The following table holds the effective electron mass, mean nearest-neighbour distance and band gap of 9 crystals of space group Im-3m. Each value was obtained from a PBEsol calculation in VASP 6.6.1.

| crystal | electron mass (mₑ) | mean nearest-neighbour distance (Å) | band gap (eV) |
|---|---|---|---|
| CsRb3Cl4 | 0.36 | 3.4151 | 4.915 |
| Cs4Sn3PbI12 | 0.08 | 3.3369 | 0.379 |
| Cs3RbPb4Br12 | 0.19 | 3.1769 | 1.430 |
| CsRb3Pb4Br12 | 0.19 | 3.1732 | 1.427 |
| Cs4CdPb3Br12 | 0.28 | 3.0888 | 1.401 |
| Cs4Sn3PbCl12 | 0.17 | 2.9859 | 0.825 |
| Li3AgF4 | 0.56 | 2.3699 | 1.746 |
| La3ScAl4O12 | 0.81 | 2.0198 | 2.400 |
| LaSc3Al4O12 | 0.65 | 1.9737 | 1.710 |

The effective electron mass and the band gap mostly rise together in this table. The tendency does not hold for LaSc3Al4O12 and CsRb3Cl4. Although the effective electron mass is larger for LaSc3Al4O12, at 0.65 mₑ compared with 0.36 mₑ, its band gap of 1.710 eV is smaller than the 4.915 eV of CsRb3Cl4.